Calculated maximum atomic spin moment and maximum gap near the Fermi level for point defects in crystals that contain oxygen

With B3LYP in the unnamed plane-wave code, the maximum atomic spin moment and maximum gap near the Fermi level were calculated for 7 point defects in crystals that contain oxygen. The results are listed in the table. Relaxation of the structures was done beforehand, with PBEsol.

<table>
<tr><th>crystal</th><th>crystal structure</th><th>defect</th><th>max. spin moment of an atom (μB)</th><th>max. gap near the Fermi level (eV)</th></tr>
<tr><td>Ti2AlCuO6</td><td>R3</td><td>Al vacancy, cell of 39 atoms</td><td>0.74</td><td>1.26</td></tr>
<tr><td>InGaZnO4</td><td>R3m</td><td>Cd-doped, cell of 28 atoms</td><td>0.40</td><td>1.77</td></tr>
<tr><td>MgCr2O4</td><td>I4_1/amd</td><td>Cr-on-Mg antisite, cell of 28 atoms</td><td>2.88</td><td>2.40</td></tr>
<tr><td>ScAlGa2O6</td><td>R3</td><td>Al vacancy, cell of 39 atoms</td><td>0.49</td><td>3.95</td></tr>
<tr><td>MnSeO4</td><td>Cmcm</td><td>Mn-on-Se antisite, cell of 36 atoms</td><td>3.99</td><td>1.41</td></tr>
<tr><td>Si3GeO8</td><td>Immm</td><td>Bi-doped, cell of 48 atoms</td><td>0.16</td><td>2.21</td></tr>
<tr><td>ZrTi3O8</td><td>P2</td><td>P-doped, cell of 24 atoms</td><td>0.37</td><td>1.16</td></tr>
</table>

Of all entries, the maximum gap near the Fermi level of the Al vacancy in ScAlGa2O6 is largest (3.95 eV). That of P-doped ZrTi3O8 is smallest (1.16 eV). The maximum gap near the Fermi level and the maximum atomic spin moment are not related in any clear way here.